Calculated band gaps of crystals that contain oxygen

We calculated the band gaps of 8 crystals that contain oxygen with r2SCAN+rVV10, using VASP 6.6.1, and the results are collected in the following table. The structures entering these calculations had been optimized with r2SCAN. The mean atomic mass listed in the table follows from the composition and requires no calculation.

| crystal | structure | mean atomic mass (u) | band gap (eV) |
|---|---|---|---|
| Cs2O | Pnma | 93.9 | 2.0 |
| LaSO | Cmce | 62.3 | 1.8 |
| Ba2ScTaO6 | Pmm2 | 59.7 | 1.7 |
| KLaNb2O6 | P4/mmm | 46.0 | 0.0 |
| CaPd4O8 | R-3m | 45.7 | 0.0 |
| Sr4TaNbAl2O12 | I4/mmm | 43.5 | 1.0 |
| NbVMo2O8 | P2/m | 38.6 | 0.0 |
| Ti2VWO8 | Cmm2 | 38.2 | 0.0 |

In general, a larger band gap is accompanied by a higher mean atomic mass. One departure from the trend involves Sr4TaNbAl2O12 and KLaNb2O6: Sr4TaNbAl2O12 has the larger band gap of the two (1.0 eV versus 0.0 eV) but the lower mean atomic mass (43.5 u versus 46.0 u).

Some of the crystals considered here exist only on paper, and calculations of this type cannot show whether all of them can be made.